**Volume per atom, band gap, transverse speed of sound and Poisson's ratio for a set of crystals of space group C2/m**

The entries in the table are the volume per atom, band gap, transverse speed of sound and Poisson's ratio of 16 crystals of space group C2/m, computed with r2SCAN in the unnamed plane-wave code.

| crystal | volume per atom (Å³) | band gap (eV) | transverse speed of sound (km/s) | Poisson's ratio |
|---|---|---|---|---|
| Mg2CdHg3O6 | 14.31 | 1.83 | 1.7 | 0.39 |
| ZnCdHgO3 | 13.23 | 0.70 | 1.7 | 0.37 |
| TaAg5 | 17.20 | 0.00 | 1.8 | 0.36 |
| BaMg2Hg3O6 | 16.03 | 2.46 | 1.9 | 0.35 |
| TaPt5 | 15.52 | 0.00 | 2.2 | 0.34 |
| CoRu5Sn6 | 19.41 | 0.00 | 2.6 | 0.32 |
| MgNb2O6 | 12.39 | 4.39 | 3.3 | 0.31 |
| CdPb5S6 | 25.64 | 1.13 | 2.0 | 0.29 |
| Ti3GeO8 | 10.14 | 1.86 | 5.2 | 0.28 |
| Ti2Co3PtIr2 | 13.02 | 0.00 | 3.4 | 0.25 |
| ReGe2 | 16.10 | 0.00 | 3.0 | 0.25 |
| MoP2 | 14.64 | 0.00 | 4.6 | 0.22 |
| Si3Sn | 23.28 | 0.37 | 3.8 | 0.22 |
| Mg6Te5Se | 25.35 | 1.08 | 2.7 | 0.22 |
| SiC | 10.82 | 0.56 | 7.4 | 0.17 |
| TaWSi4 | 13.94 | 0.00 | 4.4 | 0.17 |

The 3 crystals that contain silicon have a mean Poisson's ratio of 0.19, compared with 0.30 for the rest. As a rule, though not always, a crystal with a higher transverse speed of sound has a lower Poisson's ratio. An exception is found in Ti3GeO8 and Mg6Te5Se, where the crystal with the higher transverse speed of sound, Ti3GeO8 (5.2 km/s against 2.7 km/s), has the higher Poisson's ratio, 0.28 against 0.22.